Calculations with PET-OMAD-S in UPET 0.3.1 supply the distance to the site's neighbours, substitution energy and change in volume per atom of 12 point defects in crystals that contain arsenic, which the following table sets side by side.

| crystal | crystal structure | defect | mean distance to neighbours (Å) | substitution energy (eV) | change in volume (%) |
|---|---|---|---|---|---|
| Ga2In3As5 | R3m | Zn-doped, cell of 30 atoms | 2.44 | 0.3 | -1.689 |
| SrPd2As2 | I4/mmm | Y-doped, cell of 25 atoms | 3.29 | -0.1 | -1.399 |
| ZrAs2 | Pnma | P-doped, cell of 24 atoms | 2.81 | -0.1 | -0.697 |
| Al4InSbAs4 | Imm2 | Si-doped, cell of 30 atoms | 2.50 | 0.9 | -0.586 |
| Cu4SbAs | P4mm | Ge-doped, cell of 24 atoms | 2.63 | 0.0 | -0.327 |
| Zn2Ni2SbAs | P4mm | Ga-doped, cell of 24 atoms | 2.65 | -0.2 | -0.303 |
| Al3SbAs2 | Imm2 | Zn-doped, cell of 30 atoms | 2.49 | 0.7 | -0.103 |
| GaIn2As3 | P3m1 | Sb-doped, cell of 36 atoms | 2.75 | 0.5 | 1.224 |
| AlGa2In3As6 | P3m1 | Sn-doped, cell of 36 atoms | 2.65 | 1.5 | 1.522 |
| Al3GaBiAs3 | R3m | Sn-doped, cell of 32 atoms | 2.64 | 0.8 | 1.632 |
| AlGaBiAs | R3m | Pb-doped, cell of 28 atoms | 2.87 | 1.0 | 2.338 |
| AlGaSbAs | R3m | Pb-doped, cell of 28 atoms | 2.83 | 1.3 | 2.658 |

Crystals with a higher substitution energy mostly have a larger change in volume per atom as well. The trend does not hold for Zn-doped Ga2In3As5 and Ga-doped Zn2Ni2SbAs. The substitution energy of Zn-doped Ga2In3As5 (0.3 eV) exceeds that of Ga-doped Zn2Ni2SbAs (-0.2 eV), while the change in volume per atom of Zn-doped Ga2In3As5 (-1.689 %) is smaller than the -0.303 % of Ga-doped Zn2Ni2SbAs. The highest substitution energy belongs to Sn-doped AlGa2In3As6 (1.5 eV) and the lowest to Ga-doped Zn2Ni2SbAs (-0.2 eV). All defects here carry no charge, and their energies assume that atoms are exchanged with the pure elements.